## Niobium-doped crystals, with calculated substitution energy, change in volume per atom and distance to the site's neighbours

This page collects calculated values of substitution energy, change in volume per atom and distance to the site's neighbours for 18 niobium-doped crystals. All calculations were carried out in Quantum ESPRESSO with PBEsol.

```
crystal   crystal structure                                                             defect  substitution energy (eV)  change in volume (%)  mean distance to neighbours (Å)
TiW2              CdI2 type                                         Nb-doped, cell of 27 atoms                       0.1                 0.363                            2.736
TiS2               I4_1/amd                                         Nb-doped, cell of 24 atoms                       0.8                -0.486                            2.441
WMoO6                  Cmcm                                         Nb-doped, cell of 32 atoms                       0.0                 0.936                            1.931
WO3                  P4/nmm  Nb-doped, −1% biaxial strain in the (001) plane, cell of 32 atoms                       0.2                 0.561                            1.911
TaMo              CsCl type                                         Nb-doped, cell of 32 atoms                       0.1                 0.006                            2.765
TiTaC2                 R-3m                                         Nb-doped, cell of 28 atoms                       0.2                 0.016                            2.207
TiSiO4                   P2                                         Nb-doped, cell of 36 atoms                       2.6                 2.140                            1.874
ZrN               rock salt                                         Nb-doped, cell of 32 atoms                       1.5                -0.720                            2.272
ScNi2           cubic Laves                                         Nb-doped, cell of 24 atoms                       1.2                -0.665                            2.825
Ti3GeC2            P6_3/mmc                                         Nb-doped, cell of 48 atoms                       0.4                 0.430                            2.203
W3MoO12                  P4                                         Nb-doped, cell of 32 atoms                       0.2                 4.550                            1.922
TiVCN                   R3m                                         Nb-doped, cell of 28 atoms                       1.2                 1.166                            2.143
TaB2                 P6/mmm                                         Nb-doped, cell of 24 atoms                      -0.3                 0.103                            2.429
Li2ZrWO6                 R3                                         Nb-doped, cell of 40 atoms                       0.7                 0.674                            1.985
ZrTiN2                P-6m2                                         Nb-doped, cell of 36 atoms                       1.0                -0.720                            2.192
CaSiSnO5               C2/c                                         Nb-doped, cell of 32 atoms                       2.4                 4.484                            1.851
MoO3              ReO3 type                                         Nb-doped, cell of 32 atoms                      -0.9                 1.293                            1.950
BaSnO3     cubic perovskite                                         Nb-doped, cell of 35 atoms                      -3.6                 1.336                            1.991
```

The distance to the site's neighbours is largest for Nb-doped ScNi2 and smallest for Nb-doped CaSiSnO5, with values of 2.825 Å and 1.851 Å respectively. There is a general tendency for the distance to the site's neighbours to decrease as the change in volume per atom increases, with some departures from it. The trend does not hold for Nb-doped TiW2 and Nb-doped ZrTiN2. Although the change in volume per atom of Nb-doped TiW2 is larger (0.363 % compared with -0.720 %), its distance to the site's neighbours of 2.736 Å is larger than the 2.192 Å of Nb-doped ZrTiN2. A further exception is Nb-doped BaSnO3 compared with Nb-doped WO3: the change in volume per atom of Nb-doped BaSnO3 is larger (1.336 % against 0.561 %), yet its distance to the site's neighbours is larger (1.991 Å against 1.911 Å). The 8 crystals that contain oxygen have a mean distance to the site's neighbours of 1.927 Å, compared with 2.421 Å for the others.